### Calculated band gap, lattice parameter c and mean nearest-neighbour distance of crystals of space group P4/mbm

The table that follows reports the band gap, lattice parameter c and mean nearest-neighbour distance of 7 crystals of space group P4/mbm, each calculated with BLYP in SIESTA.

```
crystal   band gap (eV)   c (Å)  mean nearest-neighbour distance (Å)
Zr2InCo2            0.0  3.2883                                 2.71
Zr2InAu2            0.0  3.6114                                 2.89
Zr2InNi2            0.0  3.3566                                 2.69
NaTaO3              2.2  4.0125                                 2.12
LiTaO3              2.3  3.9703                                 2.08
Cs2IF               3.0  4.2485                                 3.18
Cs2HI               3.2  4.4297                                 3.34
```

The values of the lattice parameter c span from 3.2883 Å, found for Zr2InCo2, to 4.4297 Å, found for Cs2HI. The band gap and the lattice parameter c largely move together, so a larger band gap mostly comes with a larger lattice parameter c. Compare LiTaO3 with NaTaO3. The band gap is larger for LiTaO3 (2.3 eV against 2.2 eV), but the lattice parameter c of LiTaO3 is smaller (3.9703 Å against 4.0125 Å). Averaged over the 3 crystals that contain indium, the lattice parameter c is 3.4188 Å, compared with 4.1653 Å for the remaining ones.